## Table of surface energy and mean nearest-neighbour distance for films that contain boron

Each row is one of 18 films that contain boron. The columns give the surface energy and mean nearest-neighbour distance. These are calculated values, obtained with MACE-MPA-0 in MACE 0.3.16.

| crystal | crystal structure | film | surface energy (J/m²) | mean nearest-neighbour distance (Å) |
|---|---|---|---|---|
| AlBSb2(11-20) | R3m | 4.0 Å | 0.39 | 2.31 |
| ScBN2(11-20) | P3m1 | 4.6 Å | 0.02 | 1.62 |
| NiB(001) | Cmcm | 8.9 Å | 2.83 | 1.95 |
| FeB2(100) | Pnma | 7.2 Å | 1.83 | 1.80 |
| LaNiBN(100) | P4/nmm | 7.5 Å | 1.37 | 1.86 |
| AlBN2(11-20) | P3m1 | 4.3 Å | 1.05 | 1.61 |
| FeCoB2(010) | Amm2 | 4.3 Å | 2.74 | 1.94 |
| ZnIr2B2(101) | I4/mmm | 8.6 Å | 1.87 | 2.16 |
| MnFeB2(010) | Pmc2_1 | 4.0 Å | 2.64 | 1.88 |
| CaGeBP(100) | P4/nmm | 6.0 Å | 0.63 | 2.20 |
| FeCoB(010) | Pbcm | 5.0 Å | 3.17 | 2.00 |
| Cr2AlB2(100) | Cmmm | 4.4 Å | 3.04 | 2.00 |
| NbB(001) | Cmcm | 4.8 Å | 3.06 | 2.06 |
| CrB(001) | Cmcm | 4.4 Å | 3.71 | 1.94 |
| TiB(001) | Pnma | 6.8 Å | 3.01 | 2.02 |
| AlBP2(11-20) | R3m | 7.0 Å | 0.41 | 2.04 |
| B2SbAs(11-20) | R3m | 5.4 Å | 0.64 | 2.02 |
| LuB2(11-20) | P6/mmm | 6.4 Å | 2.46 | 1.96 |

CrB(001) has the highest surface energy in the table, 3.71 J/m². ScBN2(11-20) has the lowest surface energy, 0.02 J/m². Knowing the surface energy of a crystal here does not help predict its mean nearest-neighbour distance. Mean surface energy: 0.81 J/m² for the 3 crystals that contain nitrogen, 2.16 J/m² for the others.